Crystals that contain oxygen: band gaps

The band gaps shown here were obtained from LDA calculations in the unnamed plane-wave code for 8 crystals that contain oxygen. The mean atomic mass was not calculated in the runs. It was worked out from the chemical formula.

\begin{tabular}{lrr}
\hline
crystal & band gap (eV) & mean atomic mass (u) \\
\hline
Ta2O5 (Cmmm) & 2.14 & 63.1 \\
SrTaNO2 (I4/mcm) & 0.79 & 62.9 \\
Al2O3 (Pbcn) & 5.89 & 20.4 \\
SrTaNO2 (Pm) & 0.86 & 62.9 \\
TeO2 (Pbca) & 2.01 & 53.2 \\
SrZrO3 (Imma) & 3.63 & 45.4 \\
HgO (P3\_221) & 1.35 & 108.3 \\
TiO2 (Pbca) & 2.32 & 26.6 \\
\hline
\end{tabular}

I found that a higher mean atomic mass usually went together with a smaller band gap. The trend was broken by HgO and SrTaNO2 (I4/mcm): although the mean atomic mass of HgO (108.3 u) was higher than that of SrTaNO2 (I4/mcm) (62.9 u), its band gap (1.35 eV) was larger than that of SrTaNO2 (I4/mcm) (0.79 eV). Of all the crystals in the table, Al2O3 had the largest band gap (5.89 eV), and SrTaNO2 (I4/mcm) had the smallest band gap (0.79 eV).